# A comparison of maximum atomic spin moment and formation energy for crystals that contain iron

This table gives calculated values of the maximum atomic spin moment and formation energy for 10 crystals that contain iron, with every calculation done in VASP at the PBE+U level. This type of calculation does not reveal whether each of these crystals can be made, and some of them have only been proposed on paper.

```
crystal             max. spin moment of an atom (μB)  formation energy (eV/atom)
Na5FeF8 (R-3m)                                   4.4                       -2.90
Nb2FePbO7 (Cmc2_1)                               3.7                       -2.46
CaLaFe3O7 (Cmm2)                                 4.2                       -2.41
Tl2FeF5 (C2/c)                                   4.4                       -2.40
GdFe2BiO6 (Pmc2_1)                               6.8                       -2.25
FeCoCuF6 (P321)                                  3.8                       -2.24
Li5V2Fe5O12 (C2)                                 4.3                       -2.05
V3CdFe8O16 (Pmm2)                                4.3                       -1.82
LiFe3O4 (Ibam)                                   4.3                       -1.71
Fe2Pb3O8 (C2)                                    4.1                       -1.33
```

The formation energy ranges from -2.90 eV/atom for Na5FeF8, which has the lowest formation energy, up to -1.33 eV/atom for Fe2Pb3O8, which has the highest formation energy. In this table, the formation energy and the maximum atomic spin moment do not seem to be related in any clear way. The mean formation energy of the other crystals is -2.51 eV/atom, while the 7 that contain oxygen reach a mean of -2.00 eV/atom. GdFe2BiO6 and FeCoCuF6 have nearly the same formation energy (-2.25 eV/atom and -2.24 eV/atom), but their maximum atomic spin moment differs clearly, being 6.8 μB for GdFe2BiO6 and 3.8 μB for FeCoCuF6.